We calculated the substitution energy and distance to the site's neighbours of 9 point defects in crystals that contain tellurium. The method was rev-vdW-DF2. The program was VASP. The results are collected in the table below.

<table>
<tr><th>crystal</th><th>crystal structure</th><th>defect</th><th>substitution energy (eV)</th><th>mean distance to neighbours (Å)</th></tr>
<tr><td>MoTeSe</td><td>P-6m2</td><td>Fe-doped, cell of 24 atoms</td><td>2.179</td><td>2.4815</td></tr>
<tr><td>VMoTe3Se</td><td>P3m1</td><td>P-doped, cell of 24 atoms</td><td>0.388</td><td>2.3949</td></tr>
<tr><td>NbWTe4</td><td>P-6m2</td><td>Bi-doped, cell of 24 atoms</td><td>1.155</td><td>3.0080</td></tr>
<tr><td>Sc2Ge2Te5</td><td>P-3m1</td><td>Ca-doped, cell of 36 atoms</td><td>0.450</td><td>3.0918</td></tr>
<tr><td>WMoTe3S</td><td>P-3m1</td><td>Bi-doped, cell of 36 atoms</td><td>1.359</td><td>2.8827</td></tr>
<tr><td>WMoTe4</td><td>P-6m2</td><td>As-doped, cell of 24 atoms</td><td>0.722</td><td>2.5450</td></tr>
<tr><td>Sb2Te3</td><td>R-3m</td><td>Cd-doped, cell of 35 atoms</td><td>−0.177</td><td>3.0749</td></tr>
<tr><td>Mo4Te5Se3</td><td>Pm</td><td>S-doped, cell of 24 atoms</td><td>−0.399</td><td>2.4406</td></tr>
<tr><td>Mo4Te3SeS4</td><td>P3m1</td><td>Br-doped, cell of 36 atoms</td><td>0.217</td><td>2.6382</td></tr>
</table>

Sorting the crystals by substitution energy does not sort them by distance to the site's neighbours. No clear link between the two appears here. Which crystal has the largest distance to the site's neighbours? The answer is Ca-doped Sc2Ge2Te5, with 3.0918 Å. The smallest distance to the site's neighbours is found for P-doped VMoTe3Se, with 2.3949 Å. Some crystals contain molybdenum. There are 6 of them. On average, their distance to the site's neighbours is 2.5638 Å. For the others, the average is 3.0582 Å.

We treat only neutral defects. The defect energies are given for exchange of atoms with the pure elements.